### Outward shift of the neighbours and maximum shift of a host atom for a set of point defects in crystals that contain arsenic

Calculations with r2SCAN in VASP 6.6.1 gave the outward shift of the neighbours and maximum shift of a host atom of the 13 point defects in crystals that contain arsenic in this table.

```
crystal        crystal structure                                                       defect  mean outward shift of neighbours (Å)  max. shift of a host atom (Å)
Ga2In3As2P3                  R3m         As vacancy (next to 3 Ga and 1 In), cell of 29 atoms                                 −0.16                           0.69
B2AsP                      P-4m2                                  B vacancy, cell of 31 atoms                                  0.01                           0.10
Al2Ga2Sb3As                   Pm            Ga-on-Sb antisite (site 1 of 3), cell of 32 atoms                                 −0.14                           0.21
In6Sb5As                    P3m1                   In vacancy (site 1 of 6), cell of 35 atoms                                 −0.37                           0.43
B12BiSb2As3P6                 Pm                    B vacancy (site 4 of 9), cell of 23 atoms                                 −0.01                           0.38
AlGaAsN                     P3m1                          Al-on-Ga antisite, cell of 36 atoms                                 −0.08                           0.09
Sr3AsBr3                   Pm-3m                          Br-on-As antisite, cell of 28 atoms                                  0.16                           0.16
Al4In2As3P3                   Cm         As vacancy (next to 3 Al and 1 In), cell of 35 atoms                                 −0.19                           0.70
Al8SbAs7                      Pm            Sb-on-As antisite (site 6 of 7), cell of 32 atoms                                  0.14                           0.16
AlInAs2                      R3m  Al-on-As antisite (next to 1 Al and 3 In), cell of 28 atoms                                  0.02                           0.18
Ga5SbAsP3                    R3m                    P vacancy (site 3 of 3), cell of 29 atoms                                 −0.19                           0.58
Ga2AsN                       R3m                                  N vacancy, cell of 27 atoms                                 −0.24                           1.62
Ga6SbAs5                      Cm                   As vacancy (site 5 of 5), cell of 23 atoms                                 −0.11                           0.56
```

- Where the outward shift of the neighbours is larger, the maximum shift of a host atom tends to be smaller.
- The tendency does not hold for the As vacancy in Ga2In3As2P3 against the In vacancy in In6Sb5As. With an outward shift of the neighbours of −0.16 Å against −0.37 Å, the As vacancy in Ga2In3As2P3 still has a maximum shift of a host atom of 0.69 Å, which is larger than the 0.43 Å of the In vacancy in In6Sb5As.
- Of these, the Br-on-As antisite in Sr3AsBr3 has the largest outward shift of the neighbours (0.16 Å) and the In vacancy in In6Sb5As the smallest outward shift of the neighbours (−0.37 Å).